## Films that contain silicon: mean nearest-neighbour distance and surface energy

The following 15 films that contain silicon were calculated with MACE-MPA-0, using MACE 0.3.16. For each crystal the table shows the mean nearest-neighbour distance and surface energy.

| crystal | crystal structure | film | mean nearest-neighbour distance (Å) | surface energy (J/m²) |
|---|---|---|---|---|
| Ni2SiGe(100) | P2_1 | 14.0 Å | 2.376 | 0.72 |
| Si2GeC(010) | Cm | 5.2 Å | 2.003 | 1.11 |
| CoNiSi2(010) | Pmc2_1 | 5.8 Å | 2.233 | 2.90 |
| ZrNiSi2(100) | Pmn2_1 | 9.6 Å | 2.421 | 1.57 |
| Ni2MoSi3(11-20) | R3m | 3.7 Å | 2.333 | 1.54 |
| Si3GeC2(100) | I-4m2 | 6.6 Å | 1.950 | 1.50 |
| PtSi(010) | Pnma | 7.3 Å | 2.401 | 1.46 |
| SnGeSiC(11-20) | R3m | 7.5 Å | 2.048 | 0.94 |
| ZrTiSi3Ge(100) | C2 | 6.5 Å | 2.579 | 1.55 |
| NiPtSiGe(010) | P2_1/m | 5.3 Å | 2.336 | 1.32 |
| SiGeN2O(001) | P2_1 | 9.7 Å | 1.709 | 1.41 |
| BaScSiGe(010) | Amm2 | 8.5 Å | 2.759 | 0.92 |
| CoPdSiGe(110) | P4mm | 9.3 Å | 2.379 | 0.71 |
| CoRuSi2(110) | P4/mmm | 6.1 Å | 2.404 | 1.37 |
| PdSi(001) | P4/nmm | 15.1 Å | 2.457 | 1.21 |

For this set of crystals, the mean nearest-neighbour distance does not follow the surface energy in any obvious way. The mean nearest-neighbour distance ranges from 1.709 Å for SiGeN2O(001) to 2.759 Å for BaScSiGe(010).